**Computed ionisation energy, minimum direct gap and electron affinity for films with (11-20) faces**

Using HSE06@PBE in GPAW 26.7.0, we calculated the ionisation energy, minimum direct gap and electron affinity of 12 films with (11-20) faces, and the results are listed below. For the record, PBE was used to relax the crystal structures before these values were calculated.

\begin{tabular}{lrrrrr}
\hline
crystal & crystal structure & film & ionisation energy (eV) & minimum direct gap (eV) & electron affinity (eV) \\
\hline
Li2WGeO6(11-20) & R-3 & 7.6 Å & 8.6 & 3.73 & 4.910 \\
ZnO(11-20) & wurtzite & 8.2 Å & 7.6 & 2.96 & 4.628 \\
CaHfO2F2(11-20) & R3m & 7.4 Å & 6.9 & 5.71 & 1.242 \\
Zn6Cd2S7O(11-20) & – & 8 Å, O at the surface & 6.9 & 3.07 & 3.782 \\
ZnBeSe2(11-20) & P3m1 & 5.8 Å & 6.6 & 3.67 & 3.245 \\
LuYO3(11-20) & P3m1 & 3.6 Å & 6.0 & 4.59 & 1.730 \\
ZnCdTe2(11-20) & R3m & 4.5 Å & 5.9 & 2.82 & 3.104 \\
AlBPN(11-20) & P3m1 & 6.3 Å & 5.8 & 2.72 & 3.034 \\
SiGe5(11-20) & P3m1 & 4.0 Å, H-capped & 5.4 & 2.74 & 2.835 \\
NaSbSeS(11-20) & R3m & 4.1 Å & 5.2 & 2.75 & 2.652 \\
SrSnSe2(11-20) & R-3m & 4.4 Å & 4.9 & 2.69 & 2.200 \\
SnPbSeS(11-20) & R3m & 8.5 Å & 4.9 & 1.67 & 3.397 \\
\hline
\end{tabular}

A higher ionisation energy mostly comes with a larger minimum direct gap in this table, though not in every case. Counterexample: ZnO(11-20), ionisation energy 7.6 eV, minimum direct gap 2.96 eV, against LuYO3(11-20), ionisation energy 6.0 eV, minimum direct gap 4.59 eV. The ionisation energy is higher for ZnO(11-20), the minimum direct gap smaller. Splitting the table, the 5 entries that contain oxygen come out at a mean minimum direct gap of 4.01 eV, compared with 2.72 eV for the remainder.